This table holds the densities of 6 crystals of space group P-62m, calculated with PET-OMat-S in UPET 0.3.1. The mean atomic mass in the table is not a calculated result. It follows from the formula.

```json
[
  {"crystal": "LiYSi", "density (g/cm³)": 3.411, "mean atomic mass (u)": 41.31},
  {"crystal": "Cs3NbAl2B3", "density (g/cm³)": 4.083, "mean atomic mass (u)": 64.23},
  {"crystal": "Mn3Ru3AsP2", "density (g/cm³)": 8.099, "mean atomic mass (u)": 67.21},
  {"crystal": "MnRhAs", "density (g/cm³)": 8.612, "mean atomic mass (u)": 77.59},
  {"crystal": "WN", "density (g/cm³)": 14.973, "mean atomic mass (u)": 98.92},
  {"crystal": "Hf3Cu4Ge2", "density (g/cm³)": 11.010, "mean atomic mass (u)": 103.88}
]
```

WN has the highest density in the table, 14.973 g/cm³, and LiYSi has the lowest density, 3.411 g/cm³. On the whole, the mean atomic mass is higher where the density is higher. I note WN against Hf3Cu4Ge2 as an exception: the density is 14.973 g/cm³ vs. 11.010 g/cm³, so the density of WN is higher, while its mean atomic mass, 98.92 u, is lower than the 103.88 u I get for Hf3Cu4Ge2. Why Hf3Cu4Ge2 is less dense than WN despite its heavier atoms: each atom takes up more room (15.667 Å³ against 10.971 Å³). As density is mean atomic mass over volume per atom, this is the whole explanation.